Calculated band gap, mean nearest-neighbour distance and energy above the bulk for single layers that contain chlorine

The table below lists the band gap, mean nearest-neighbour distance and energy above the bulk of 6 single layers that contain chlorine, all calculated with PBE+D3(BJ) in Quantum ESPRESSO 7.5.

| crystal | band gap (eV) | mean nearest-neighbour distance (Å) | energy above the bulk (J/m²) |
|---|---|---|---|
| Cd2PCl | 0.0 | 2.55 | 0.30 |
| InSb2S4Cl | 1.6 | 2.57 | 0.50 |
| InAgCl4 | 2.0 | 2.56 | 0.20 |
| AlAgCl4 | 3.2 | 2.39 | 0.21 |
| ZnCd2Cl6 | 4.1 | 2.55 | 0.19 |
| ZnCdCl4 | 4.1 | 2.51 | 0.20 |

On the whole, crystals with a larger band gap have a lower energy above the bulk. The tendency is not without exceptions. It does not hold for InSb2S4Cl against Cd2PCl: band gap 1.6 eV against 0.0 eV, but energy above the bulk 0.50 J/m² against 0.30 J/m², so the energy above the bulk of InSb2S4Cl is higher.